Values for density and mean nearest-neighbour distance of 14 crystals of space group Amm2 come from PET-MAD-S 1.6 calculations run in UPET. The mean atomic mass is not a computed result, it follows from the formula.

```
crystal,mean atomic mass (u),density (g/cm³),mean nearest-neighbour distance (Å)
Mg2Bi,86,5.573,3.1575
AlGa3Sb3As,85,5.092,2.5733
TiSnPb2S6,77,4.569,2.4206
Al3GaSb3P,68,4.224,2.5294
Ga2In2AsP3,67,4.738,2.4377
K2PdBr3Cl,66,3.339,2.6461
Ba2ScTaO6,60,7.040,2.1463
ZrMoSi3Ge,57,6.309,2.6710
TiTaSi4,57,6.605,2.4929
Ba2TiSnO6,54,6.544,2.1259
Al2GaInP4,45,3.468,2.3861
Si14GeSn,37,2.874,2.3687
VSbO5,36,4.749,1.8171
Si3SnC4,31,4.438,1.9179
```

A higher mean atomic mass usually goes with a larger mean nearest-neighbour distance. An exception: TiSnPb2S6 has a higher mean atomic mass than ZrMoSi3Ge (77 u, 57 u), and still its mean nearest-neighbour distance is smaller (2.4206 Å, 2.6710 Å). The mean nearest-neighbour distance ranges from 1.8171 Å for VSbO5 to 3.1575 Å for Mg2Bi.